We calculate the maximum zone-centre phonon frequency without LO shift and mean nearest-neighbour distance of 6 crystals of the Cu3Au type. We use rev-vdW-DF2 and run the calculations in VASP. The table below shows the results.

```
crystal,"max. phonon at Γ, no LO shift (cm⁻¹)",mean nearest-neighbour distance (Å)
NiPd3,233.8,2.70
Pd3Sn,199.4,2.83
LiAl3,361.8,2.84
LaIn3,140.5,3.37
LaZn3,148.1,3.14
LaPd3,156.6,2.97
```

The mean nearest-neighbour distance and the maximum zone-centre phonon frequency without LO shift tend to move in opposite directions. A larger mean nearest-neighbour distance usually goes with a lower maximum zone-centre phonon frequency without LO shift. An exception is LiAl3 against NiPd3: LiAl3 has the larger mean nearest-neighbour distance of the two (2.84 Å against 2.70 Å), yet its maximum zone-centre phonon frequency without LO shift of 361.8 cm⁻¹ is higher than that of NiPd3 (233.8 cm⁻¹).